The following table gives Poisson's ratio, bulk modulus and Debye temperature for 17 crystals that contain tellurium. Each value is a calculated one. The method is MACE-MPA-0+D3(BJ), and the program is MACE 0.3.16.

| crystal | structure | Poisson's ratio | bulk modulus (GPa) | elastic Debye temperature (K) |
|---|---|---|---|---|
| Te3SeO12 | P-1 | 0.207 | 119.83 | 560.9 |
| Li2TiTeO6 | R3 | 0.221 | 138.24 | 684.5 |
| Ba4TeSe3 | Pm-3m | 0.255 | 40.11 | 213.2 |
| CsLaTe2 | R-3m | 0.262 | 27.01 | 163.6 |
| Zn4Te3Se | Pm | 0.328 | 52.71 | 213.4 |
| AlGaCu2Te2Se2 | C2 | 0.333 | 60.05 | 234.5 |
| HgZnTe2 | R3m | 0.347 | 45.55 | 159.3 |
| MgZnHgTe3 | Cm | 0.350 | 44.16 | 167.8 |
| Zn2Cd2Te3Se | Fmm2 | 0.352 | 47.88 | 179.6 |
| ZnCdHgTe3 | Cm | 0.355 | 44.17 | 155.8 |
| CdHg4Te5 | Imm2 | 0.356 | 38.93 | 133.2 |
| Li2HgSiTe4 | I-42m | 0.358 | 30.02 | 144.3 |
| AlCd2CuTe4 | I-42m | 0.359 | 46.89 | 173.0 |
| Hg7Te5S2 | Cm | 0.364 | 38.92 | 129.5 |
| Cd4Hg4Te6SeS | Pmm2 | 0.364 | 40.82 | 141.2 |
| MgCd2Te2Se | Cm | 0.364 | 41.55 | 165.5 |
| MgZnCd2Te4 | Cm | 0.365 | 41.48 | 162.2 |

There is a trend between the bulk modulus and the Debye temperature. Crystals with a higher bulk modulus mostly show a higher Debye temperature. An exception is HgZnTe2. Its bulk modulus of 45.55 GPa is higher than the 40.11 GPa of Ba4TeSe3. Its Debye temperature of 159.3 K is lower than the 213.2 K of Ba4TeSe3. In this table, the bulk modulus of Li2TiTeO6 is the highest, at 138.24 GPa. That of CsLaTe2 is the lowest, at 27.01 GPa.